## Selected point defects in crystals that contain oxygen: calculated maximum shift of a host atom and defect formation energy

Listed below are 11 point defects in crystals that contain oxygen with their maximum shift of a host atom and defect formation energy. All values were computed with SevenNet-0 using SevenNet.

| crystal | crystal structure | defect | max. shift of a host atom (Å) | defect formation energy (eV) |
|---|---|---|---|---|
| Ba2ZrSnO6 | P4/mmm | H interstitial, cell of 31 atoms | 0.173 | 0.8 |
| MgZn2O3 | I-4m2 | H interstitial, cell of 31 atoms | 0.601 | 1.0 |
| TiAl3O6 | R3 | Ti vacancy, cell of 39 atoms | 0.282 | 1.4 |
| Al2O3 | C2/m | O interstitial, cell of 31 atoms | 0.389 | 2.4 |
| Si2GeSnO8 | Cmm2 | Sn-on-Si antisite (site 2 of 2), cell of 24 atoms | 0.224 | 3.8 |
| Zn4SO3 | P-43m | O vacancy, cell of 31 atoms | 0.285 | 3.8 |
| LaYTa2O8 | P2 | Ta interstitial, cell of 25 atoms | 0.408 | 4.8 |
| AlGaO3 | Cm | O vacancy (site 5 of 6), cell of 29 atoms | 0.458 | 5.2 |
| Al3GaO6 | Cm | O vacancy (site 2 of 6), cell of 29 atoms | 0.583 | 6.0 |
| AlGa3O6 | Cm | Ga vacancy (site 3 of 3), cell of 29 atoms | 0.181 | 9.1 |
| Sc2AlInO6 | R3 | Sc vacancy (site 2 of 2), cell of 39 atoms | 0.260 | 12.4 |

The maximum shift of a host atom does not follow the defect formation energy in any consistent way here. No crystal in the table exceeds the Sc vacancy in Sc2AlInO6 in defect formation energy (12.4 eV), and none falls below the H interstitial in Ba2ZrSnO6 (0.8 eV). The defect energies given are for neutral defects, with atoms exchanged with the pure elements.